Calculations with PW91 in Quantum ESPRESSO 7.5 give the density, mean nearest-neighbour distance and band gap of the 10 crystals that contain boron shown in the table.

```
crystal    structure  density (g/cm³)  mean nearest-neighbour distance (Å)  band gap (eV)
BAs         wurtzite             5.09                               2.0811            1.2
InBN2           P3m1             5.98                               1.7116            0.8
AlB3N4         P-43m             3.39                               1.6459            3.6
InBN2           R-3m             7.02                               2.0069            0.4
BAs      zinc blende             5.09                               2.0867            1.2
Al3BN4         P-43m             3.27                               1.7468            3.4
BAs        NiAs type             5.61                               2.3327            0.0
AlBN2          P-4m2             3.33                               1.7029            3.1
TaB2          P6/mmm            12.16                               2.0062            0.0
BN       zinc blende             3.46                               1.5693            4.5
```

As a rule, though not without exception, a crystal with a larger band gap has a smaller mean nearest-neighbour distance. An exception: BAs (zinc blende) has a larger band gap than TaB2 (1.2 eV and 0.0 eV), but the mean nearest-neighbour distance of BAs (zinc blende), 2.0867 Å, is larger than that of TaB2, 2.0062 Å. The mean nearest-neighbour distance is largest for BAs (NiAs type) and smallest for BN, at 2.3327 Å and 1.5693 Å respectively.